This section turns to 8 copper interstitials, whose maximum shift of a host atom and defect formation energy were computed with LDA as implemented in CP2K and are listed in the table that follows.

```
crystal     crystal structure                                                                    defect  max. shift of a host atom (Å)  defect formation energy (eV)
GeSn2Se5S                  Cm                                         Cu interstitial, cell of 37 atoms                           0.28                        −0.185
MoO3                ReO3 type                                         Cu interstitial, cell of 33 atoms                           0.05                         0.042
GaGe3BiTe6                R3m                                         Cu interstitial, cell of 34 atoms                           0.12                         0.497
Ga2Cd3O6                  R3m                                         Cu interstitial, cell of 34 atoms                           1.96                         0.507
Sc2Ge2Te5               P-3m1                                         Cu interstitial, cell of 37 atoms                           0.07                         0.609
Ge2Sb2Te5               P-3m1                                         Cu interstitial, cell of 37 atoms                           0.55                         0.964
Se                     P3_121                                         Cu interstitial, cell of 28 atoms                           0.37                         1.266
Si                       R-3m  Cu interstitial, −2% biaxial strain in the (111) plane, cell of 33 atoms                           0.10                         1.564
```

Within this set, the Cu interstitial in Si has the highest defect formation energy, at 1.564 eV, whereas the Cu interstitial in GeSn2Se5S has the lowest defect formation energy, at −0.185 eV. In this table, the defect formation energy and the maximum shift of a host atom do not appear to be related in any clear way.